# Results for antimony-doped crystals that contain germanium: change in volume per atom and substitution energy

Below are the change in volume per atom and substitution energy of 18 antimony-doped crystals that contain germanium. All values were calculated at the MACE-MPA-0 level with MACE.

| crystal | crystal structure | defect | change in volume (%) | substitution energy (eV) |
|---|---|---|---|---|
| SiGeSnN4 | Pm | Sb-doped, cell of 28 atoms | −0.20 | 0.87 |
| GeSnTeS | R3m | Sb-doped, cell of 28 atoms | 0.04 | 0.65 |
| Si2Ge3Sn5 | R3m | Sb-doped, cell of 30 atoms | 0.09 | 0.04 |
| Si3Ge5Sn2 | R3m | Sb-doped, cell of 30 atoms | 0.35 | 0.19 |
| SiGeSn2O8 | C2/m | Sb-doped, cell of 36 atoms | 0.45 | 0.98 |
| HfGeO4 | Cmmm | Sb-doped, −0.8% biaxial strain in the (010) plane, cell of 24 atoms | 0.89 | 1.18 |
| Si3Ge | P-4m2 | Sb-doped, cell of 32 atoms | 1.26 | 0.56 |
| Si14GeSn | P-42m | Sb-doped, cell of 32 atoms | 1.60 | 0.43 |
| WSiGe | I4mm | Sb-doped, cell of 27 atoms | 1.62 | 1.44 |
| Si7Ge | P2_1/m | Sb-doped, cell of 32 atoms | 1.67 | 0.67 |
| Si7Ge5 | Cm | Sb-doped, cell of 24 atoms | 1.74 | 0.52 |
| Ca4GeN4 | P2_1/c | Sb-doped, cell of 36 atoms | 2.02 | 1.61 |
| ZnCu2GeSe4 | I-42m | Sb-doped, cell of 32 atoms | 2.33 | 0.82 |
| Si2GeN4 | P1 | Sb-doped, cell of 28 atoms | 2.62 | 2.85 |
| Si7Ge5N16 | P1 | Sb-doped, cell of 28 atoms | 2.73 | 2.65 |
| Mg2SiGeN4 | P2_1 | Sb-doped, cell of 32 atoms | 3.92 | 4.36 |
| Si5GeN8 | I-4 | Sb-doped, cell of 28 atoms | 4.72 | 4.84 |
| Si3GeO8 | R-3 | Sb-doped, cell of 24 atoms | 7.59 | 4.41 |

- Crystals with a higher substitution energy tend to have a larger change in volume per atom as well, although the trend is not strict.
- This does not hold for Sb-doped SiGeSnN4 and Sb-doped Si14GeSn. Although the substitution energy of Sb-doped SiGeSnN4 is higher (0.87 eV compared with 0.43 eV), its change in volume per atom is smaller (−0.20 % compared with 1.60 %).
- Sb-doped SiGeSn2O8 and Sb-doped Si7Ge5 form a further exception: Sb-doped SiGeSn2O8 has the higher substitution energy (0.98 eV against 0.52 eV), yet its change in volume per atom of 0.45 % is smaller than the 1.74 % of Sb-doped Si7Ge5.
- For Sb-doped Mg2SiGeN4 the substitution energy is 4.36 eV, and for Sb-doped Si3GeO8 it is 4.41 eV, so the two are close. Their changes in volume per atom, however, are 3.92 % and 7.59 %.
- Sb-doped SiGeSnN4 shows the smallest change in volume per atom (−0.20 %), and Sb-doped Si3GeO8 the largest (7.59 %).